Table of densities of states near the Fermi level for crystals that contain bismuth

Calculated data: densities of states near the Fermi level of 12 crystals that contain bismuth. Method: LDA (VWN). Program: FLEUR. The calculations use structures relaxed beforehand with PBEsol. The column for mean atomic mass is not computed. It is taken from the chemical formula.

```
crystal      structure  DOS within 0.2 eV of the Fermi level (states/eV per atom)  mean atomic mass (u)
HgPbBi2           P3m1                                                      0.341                   206
PtBi2           I4/mmm                                                      0.441                   204
PtBi         NiAs type                                                      0.465                   202
Au2Bi      cubic Laves                                                      0.222                   201
CuAu3Bi4          P2/m                                                      0.407                   186
CdNiBi8           C222                                                      0.549                   184
YPtBi         P4_2/mmc                                                      0.532                   164
Rb3Bi            Fm-3m                                                      0.033                   116
InNi3AuBi         P3m1                                                      0.426                   116
Li2PbBiP          P4mm                                                      0.406                    92
BiO2          P4_2/mnm                                                      0.381                    80
TiRu2BiO6           R3                                                      0.696                    55
```

Mean atomic mass says little about density of states near the Fermi level in this set. No clear pattern shows. For density of states near the Fermi level, the top value is 0.696 states/eV per atom, for TiRu2BiO6. The bottom value is 0.033 states/eV per atom, for Rb3Bi.